The following table holds calculated elastic constant C13 and bulk modulus for 10 crystals of space group P6_3/mmc. The calculations used r2SCAN and were run in the unnamed plane-wave code.

| crystal | C13 (GPa) | bulk modulus (GPa) |
|---|---|---|
| Ta4SiC3 | 212.2 | 281 |
| V4SiC3 | 165.6 | 254 |
| ScZn4InO7 | 95.6 | 154 |
| Zr2InC | 61.8 | 126 |
| BaTaS3 | 22.1 | 54 |
| Ge | 22.0 | 72 |
| Sn | 19.4 | 43 |
| Rb3W2Cl9 | 8.7 | 16 |
| Rb3Mo2Cl9 | 6.7 | 15 |
| Rb3Cr2Cl9 | 5.8 | 14 |

The bulk modulus ranges from 14 GPa for Rb3Cr2Cl9 to 281 GPa for Ta4SiC3. On the whole, a higher bulk modulus goes with a higher elastic constant C13. Ge and BaTaS3 go against this tendency: Ge has the higher bulk modulus of the two (72 GPa against 54 GPa), yet its elastic constant C13, 22.0 GPa, is lower than that of BaTaS3, 22.1 GPa. Averaged over the 3 crystals that contain carbon, the bulk modulus is 220 GPa. Over the remaining crystals it is 53 GPa.